**Single layers: calculated work function, mean nearest-neighbour distance and energy above the bulk**

This table collects our PBE+D3(BJ) results for the work function, mean nearest-neighbour distance and energy above the bulk of 13 single layers. We run all calculations in the unnamed code.

```
crystal	work function (eV)	mean nearest-neighbour distance (Å)	energy above the bulk (J/m²)
CuBr2	5.96	2.4134	0.296
ZrSnSe4	5.82	2.7018	0.389
ZrHf2Nb2S10	5.71	2.5058	0.480
NbSbS4	5.59	2.4963	0.411
TaSnSe4	5.26	2.6248	0.443
TiCl3	5.20	2.4149	0.234
NiPS3	5.18	2.1286	0.374
ZrTi2SnTe8	4.94	2.8019	0.517
Sb4As3Br3	4.93	2.8118	0.374
NbWTe4	4.89	2.7433	0.672
TiTe2	4.77	2.7598	0.629
TaGaTe4	4.77	2.7954	0.526
AlPd5I2	4.41	2.6976	0.591
```

The energy above the bulk is highest for NbWTe4, at 0.672 J/m², and lowest for TiCl3, at 0.234 J/m². As a tendency, the table pairs a larger work function with a lower energy above the bulk. ZrHf2Nb2S10 and Sb4As3Br3 go against this tendency: ZrHf2Nb2S10 has the larger work function (5.71 eV against 4.93 eV), yet its energy above the bulk is higher, 0.480 J/m² against 0.374 J/m². We split the table into the 4 crystals that contain tellurium and the others. The mean energy above the bulk is 0.586 J/m² for the first group and 0.399 J/m² for the second.